## Minimum direct gap, ionisation energy and mean nearest-neighbour distance across a set of films with (110) faces

This table covers 14 films with (110) faces. For each crystal it gives minimum direct gap, ionisation energy and mean nearest-neighbour distance. The values come from PBE calculations run in the unnamed plane-wave code.

```
crystal           crystal structure                     film  minimum direct gap (eV)  ionisation energy (eV)  mean nearest-neighbour distance (Å)
SiO2(110)                    C222_1                    4.4 Å                      5.4                    8.32                                 1.64
HfSiO4(110)                I4_1/amd                   11.7 Å                      4.5                    7.87                                 1.73
Ga2Ag2SeS3(110)                   –   8 Å, Se at the surface                      1.7                    5.85                                 2.37
AlN(110)                zinc blende                    9.3 Å                      2.9                    5.65                                 1.86
GaP(110)                zinc blende                    3.9 Å                      2.1                    5.61                                 2.31
AlB2P3(110)                  Cmc2_1                   15.5 Å                      1.5                    5.01                                 2.03
Sb4Te3Se3(110)                 C2/m                   14.0 Å                      0.6                    4.96                                 2.75
ZrGeTe4(110)                 Cmc2_1                    7.7 Å                      0.4                    4.72                                 2.74
MgO(110)                  rock salt                   19.3 Å                      2.1                    4.66                                 2.09
LiZnP(110)                        –  14 Å, Li at the surface                      1.3                    4.12                                 2.45
ZnCdSb4(110)                   F222                    4.6 Å                      0.3                    4.10                                 2.78
Li5Zn7In2P7(110)                  –  14 Å, In at the surface                      0.9                    3.88                                 2.49
Sc3InN4(110)                 P4/mmm                    4.6 Å                      1.0                    3.83                                 2.16
Sc2AlN3(110)                 I4/mmm                   11.0 Å                      0.7                    3.64                                 2.08
```

For ZnCdSb4(110), the mean nearest-neighbour distance is 2.78 Å. No other crystal in the table reaches this value. At the other end, SiO2(110) has the smallest mean nearest-neighbour distance, 1.64 Å. The minimum direct gap and the mean nearest-neighbour distance mostly move in opposite directions. Where the minimum direct gap is larger, the mean nearest-neighbour distance is usually smaller. The tendency does not hold for every pair. For Ga2Ag2SeS3(110), the minimum direct gap is larger than for Sc2AlN3(110) (1.7 eV and 0.7 eV), but the mean nearest-neighbour distance is larger (2.37 Å and 2.08 Å).